The density and lattice parameter c of crystals of the WC type from calculations

The table lists the density and lattice parameter c of 16 crystals of the WC type. We calculate all values with PET-MAD-S 1.6 in UPET.

| crystal | density (g/cm³) | c (Å) |
|---|---|---|
| PbBi | 10.9 | 5.84 |
| YZr | 5.5 | 5.37 |
| AlN | 4.0 | 2.56 |
| MoSb | 9.2 | 3.65 |
| MoC | 8.6 | 2.80 |
| InP | 5.6 | 3.41 |
| WP | 12.3 | 3.19 |
| LiAg | 5.9 | 4.47 |
| LiAl | 1.7 | 4.60 |
| TiNb | 6.4 | 4.84 |
| PtRu | 17.1 | 4.41 |
| VC | 5.8 | 2.70 |
| AgSb | 8.3 | 4.44 |
| CdPb | 9.7 | 5.34 |
| HgPb | 12.0 | 5.26 |
| AuPt | 19.7 | 4.87 |

AuPt has the highest density in the table (19.7 g/cm³), and LiAl has the lowest density (1.7 g/cm³). Sorting the crystals by lattice parameter c does not bring the density into any clear order. With a lattice parameter c of 4.47 Å for LiAg and 4.41 Å for PtRu, the two crystals are almost equal in this respect, yet the density is 5.9 g/cm³ for LiAg and 17.1 g/cm³ for PtRu.